Computed density of states near the Fermi level, change in volume per atom and distance to the site's neighbours for a set of point defects in crystals that contain nitrogen

Calculated values (revPBE, GPAW) of the density of states near the Fermi level, change in volume per atom and distance to the site's neighbours are tabulated for 8 point defects in crystals that contain nitrogen.

| crystal | crystal structure | defect | DOS within 0.4 eV of the Fermi level (states/eV per atom) | change in volume (%) | mean distance to neighbours (Å) |
|---|---|---|---|---|---|
| HfN | rock salt | 12.5% Zr | 0.295 | 0.25 | 2.31 |
| TiMoN2 | P-6m2 | 25% C, +0.8% biaxial strain in the (0001) plane | 0.455 | 0.28 | 2.17 |
| TaMo3N4 | P-6m2 | 25% C | 0.369 | 1.34 | 2.21 |
| WN | WC type | 25% O, +0.8% biaxial strain in the (0001) plane | 0.480 | 2.32 | 2.30 |
| ZrHfN2 | P4/mmm | 25% Pb, +1% biaxial strain in the (001) plane | 0.302 | 2.81 | 2.44 |
| Ti3CN2 | P-3m1 | 25% B | 0.362 | 3.00 | 2.24 |
| Ta3Mo3N4 | P4mm | 25% P | 0.462 | 11.06 | 2.63 |
| ZrTiRuN3 | P3m1 | 16.7% S | 0.354 | 12.65 | 2.80 |

Of all entries, the change in volume per atom is largest for ZrTiRuN3 with 16.7% S, at 12.65 %, and smallest for HfN with 12.5% Zr, at 0.25 %. A larger distance to the site's neighbours tends to go with a larger change in volume per atom, though not in every case. Against the tendency, the change in volume per atom of HfN with 12.5% Zr is smaller than that of TaMo3N4 with 25% C (0.25 % against 1.34 %), although HfN with 12.5% Zr has the larger distance to the site's neighbours (2.31 Å against 2.21 Å).